This table covers 9 crystals of space group P4/nmm that contain fluorine. For each crystal it gives the lattice parameter c, density and band gap. The values come from calculations with vdW-DF-cx, run in SIESTA.

```
crystal	c (Å)	density (g/cm³)	band gap (eV)
BaZnAsF	9.3827	5.9	0.377
BaSrF4	12.0624	4.6	6.698
SrCdF4	11.2561	5.2	3.779
PbIF	8.6326	7.5	1.604
BaHgAsF	9.0146	8.0	0.000
SrCaF4	11.3307	3.8	7.043
BaMgAsF	9.5145	4.6	1.728
BaCdAsF	9.4169	6.2	1.025
SrMgF4	11.1151	3.9	5.964
```

The table shows a tendency. The band gap mostly grows with the lattice parameter c. BaZnAsF and PbIF go against this tendency. The lattice parameter c of BaZnAsF is larger, at 9.3827 Å against 8.6326 Å. Yet its band gap is smaller, at 0.377 eV against 1.604 eV. The lattice parameter c ranges from 8.6326 Å for PbIF to 12.0624 Å for BaSrF4.

The calculations do not settle whether all of these crystals can be made. Some of them are purely hypothetical.